A computational survey of mean nearest-neighbour distance and density in crystals of space group C2/m that contain tin

Calculated values of the mean nearest-neighbour distance and density are presented for 12 crystals of space group C2/m that contain tin. The calculations were carried out with UPET at the PET-OMat-S level. The mean atomic mass requires no calculation, as it is fixed by the chemical formula.

| crystal | mean atomic mass (u) | mean nearest-neighbour distance (Å) | density (g/cm³) |
|---|---|---|---|
| MnSnAs2O8 | 37.62 | 1.7724 | 4.60 |
| NiSnBi2O8 | 60.28 | 1.9469 | 7.34 |
| La2MnSnO6 | 54.75 | 2.1470 | 6.52 |
| Ti5SnN6 | 36.84 | 2.1511 | 6.01 |
| Na2CoSnO4 | 35.95 | 2.1870 | 5.05 |
| Si3Sn | 50.74 | 2.4217 | 3.56 |
| Ge2Sn | 87.99 | 2.5593 | 5.24 |
| Ge3SnS4 | 58.10 | 2.6333 | 4.48 |
| Ge3Sn2S5 | 61.56 | 2.6672 | 4.60 |
| Ge3Sn2Se5 | 85.02 | 2.8120 | 5.69 |
| Ge3Sn2Te5 | 109.33 | 3.0205 | 6.18 |
| Sn4Te2SeS | 105.13 | 3.0274 | 5.93 |

In broad terms, the mean nearest-neighbour distance tends to be larger where the mean atomic mass is higher. NiSnBi2O8 and Na2CoSnO4 run counter to this tendency. The mean atomic mass of NiSnBi2O8 (60.28 u) exceeds that of Na2CoSnO4 (35.95 u), whereas the mean nearest-neighbour distance of NiSnBi2O8 (1.9469 Å) is smaller than that of Na2CoSnO4 (2.1870 Å).

Of the crystals considered, Sn4Te2SeS has the largest mean nearest-neighbour distance, at 3.0274 Å, whereas MnSnAs2O8 has the smallest, at 1.7724 Å. For Ge3Sn2S5 2.6672 Å, Ge3Sn2Se5 2.8120 Å, Ge3Sn2Te5 3.0205 Å, where one element moves down its group while the rest of the composition is unchanged, each step raises the mean nearest-neighbour distance. These calculations give no indication of whether each crystal can be synthesised, and some of them have so far been proposed only on paper.